Table of maximum shift of a host atom, defect formation energy and outward shift of the neighbours for point defects in crystals that contain tellurium

The following table gives maximum shift of a host atom, defect formation energy and outward shift of the neighbours for 12 point defects in crystals that contain tellurium, as calculated by the unnamed code at the PBE level.

| crystal | crystal structure | defect | max. shift of a host atom (Å) | defect formation energy (eV) | mean outward shift of neighbours (Å) |
|---|---|---|---|---|---|
| GaInCu2Te4 | I-4 | Cu-on-Te antisite, cell of 32 atoms | 0.54 | 2.438 | -0.1 |
| Cd2TeSe | P3m1 | Se-on-Te antisite, cell of 36 atoms | 0.13 | -0.376 | -0.1 |
| BiSbTe3 | – | Te-on-Bi antisite, sheet, cell of 35 atoms | 0.13 | 1.335 | -0.1 |
| SnPbTe2 | C2/m | Pb vacancy, cell of 31 atoms | 0.20 | 1.201 | 0.0 |
| ZnCdTe2 | R3m | Te vacancy (next to 1 Cd and 3 Zn), cell of 27 atoms | 1.55 | 2.449 | 0.0 |
| Cd2Hg2Te3Se | R3m | Te-on-Hg antisite (next to 3 Se and 1 Te), cell of 32 atoms | 0.23 | 1.454 | 0.1 |
| GaInTe2 | P4/mmm | Ga vacancy, cell of 31 atoms | 0.09 | 0.507 | 0.1 |
| Ge3SnTe2Se2 | Pm | Te-on-Se antisite (3-fold site), cell of 32 atoms | 0.13 | 0.371 | 0.1 |
| Ba2YInTe5 | Cmc2_1 | Te-on-In antisite, cell of 36 atoms | 0.19 | 2.025 | 0.1 |
| Pb4TeSeS2 | R3m | Te-on-S antisite (site 2 of 2), cell of 32 atoms | 0.18 | 0.512 | 0.1 |
| MnTe | NiAs type | Te vacancy, cell of 35 atoms | 0.37 | 2.029 | 0.3 |
| Cu3TeS3Cl | Cm | S vacancy (site 2 of 2), +0.5% biaxial strain in the (11-20) plane, cell of 31 atoms | 0.77 | 0.953 | 0.4 |

The data show a general tendency for defect formation energy to increase as maximum shift of a host atom increases. The S vacancy in Cu3TeS3Cl departs from the tendency relative to the Te-on-In antisite in Ba2YInTe5: maximum shift of a host atom 0.77 Å against 0.19 Å, defect formation energy 0.953 eV against 2.025 eV. Its defect formation energy is thus lower although its maximum shift of a host atom is larger. A further exception is the Se-on-Te antisite in Cd2TeSe, which has the larger maximum shift of a host atom (0.13 Å against 0.09 Å for the Ga vacancy in GaInTe2), yet its defect formation energy is lower than that of the Ga vacancy in GaInTe2 (-0.376 eV against 0.507 eV). Each defect is neutral, and its energy is computed for atoms exchanged with the pure elements.